**Calculated values of band gaps: crystals that contain antimony**

Listed here are 15 crystals that contain antimony together with their band gaps, as calculated in VASP at the SCAN+rVV10 level. The mean atomic mass column is derived from the formula, not from the calculations.

| crystal | structure | mean atomic mass (u) | band gap (eV) |
|---|---|---|---|
| NiAuSnSb | P3m1 | 124 | 0.00 |
| GaInSbAs | P3m1 | 95 | 0.00 |
| In4SbAs2P | P-42m | 95 | 0.00 |
| In3AgSb2Te2 | P-4m2 | 119 | 0.00 |
| Sb2Te3 | R-3m | 125 | 0.00 |
| In2BiSb | P-4m2 | 140 | 0.00 |
| Ga4InSb4P | I-4 | 91 | 0.26 |
| NaIn3Sb2Te2 | P-4m2 | 108 | 0.29 |
| Ga4SbAs2P | P-42m | 73 | 0.36 |
| LiIn3Sb2Te2 | P-4m2 | 106 | 0.38 |
| InB4Sb4P | I-4 | 68 | 0.86 |
| Al5GaSb6 | P-4m2 | 78 | 1.12 |
| Al4InSb4P | I-4 | 74 | 1.36 |
| MgAlSbTe | R3m | 75 | 1.75 |
| Ba2LuSbO6 | Fm-3m | 67 | 4.31 |

Where the band gap is larger, the mean atomic mass is usually lower, although the relation is not strict. Compare LiIn3Sb2Te2 and Ga4InSb4P: the band gap is larger for LiIn3Sb2Te2 (0.38 eV as opposed to 0.26 eV), yet the mean atomic mass of LiIn3Sb2Te2 is higher, at 106 u against 91 u.